**Table of maximum atomic spin moment and work function for films with (0001) faces**

PBE calculations in VASP give the maximum atomic spin moment and work function of the 11 films with (0001) faces listed here. All structures had first been relaxed, using PBEsol.

\begin{tabular}{lrrrr}
\hline
crystal & crystal structure & film & max. spin moment of an atom (μB) & work function (eV) \\
\hline
VWSi4(0001) & – & 9 Å, V at the surface & 0.76 & 4.08 \\
Ti9InSn2(0001) & – & 7 Å, Sn at the surface & 0.79 & 4.21 \\
NiPt2(0001) & CdI2 type & 12.9 Å & 0.92 & 5.35 \\
VSi2(0001) & P6\_222 & 10.6 Å & 1.04 & 4.10 \\
Co3Ru(0001) & P6\_3/mmc & 8.0 Å & 1.32 & 5.06 \\
Co(0001) & hcp & 15.9 Å & 1.70 & 4.99 \\
Co3Pd2(0001) & – & 10 Å, Pd at the surface & 1.75 & 4.98 \\
Co2Rh3(0001) & – & 11 Å, Co at the surface & 1.94 & 4.70 \\
Fe3Sn(0001) & P6\_3/mmc & 4.3 Å & 2.47 & 4.47 \\
Mn3Sn(0001) & P6\_3/mmc & 8.5 Å & 2.70 & 4.40 \\
Fe3Ni2(0001) & R-3m & 8.1 Å & 3.04 & 3.82 \\
\hline
\end{tabular}

NiPt2(0001) has the largest work function, 5.35 eV, and Fe3Ni2(0001) the smallest, 3.82 eV. Sorting by maximum atomic spin moment leaves the work function without any clear pattern.